Films that contain gallium compared by band gap, surface energy and work function

The following table collects calculated band gap, surface energy and work function for 10 films that contain gallium. We obtain them with PBE in CP2K.

```
crystal          crystal structure    film  band gap (eV)  surface energy (J/m²)  work function (eV)
AlGaCoRu(110)                 P4mm   4.2 Å          0.000                    2.0                4.78
Hf2Ga(101)                  I4/mcm   4.2 Å          0.000                    1.8                3.89
Ti2AlGa(110)                  Pmmm   9.3 Å          0.000                    1.6                4.35
SrZrGaSb(010)                 Amm2   4.2 Å          0.000                    1.1                3.79
Ti2GaAs3(11-20)              P-6m2   5.4 Å          0.000                    0.9                4.67
BaZn2Ga2(100)               P4/nmm   9.0 Å          0.000                    0.7                3.39
ZnGa8Pt(010)                  C222  11.5 Å          0.000                    0.6                3.94
Ga2In3(100)                 I4/mmm   6.9 Å          0.000                    0.4                4.10
GaSe(11-20)              NiAs type   9.6 Å          0.000                    0.3                5.03
NaLiGaH2(110)                 I4mm   8.5 Å          0.000                    0.2                2.28
```

Knowing the surface energy of a crystal in this table tells us little about its work function. The lowest surface energy belongs to NaLiGaH2(110) (0.2 J/m²), the highest surface energy to AlGaCoRu(110) (2.0 J/m²).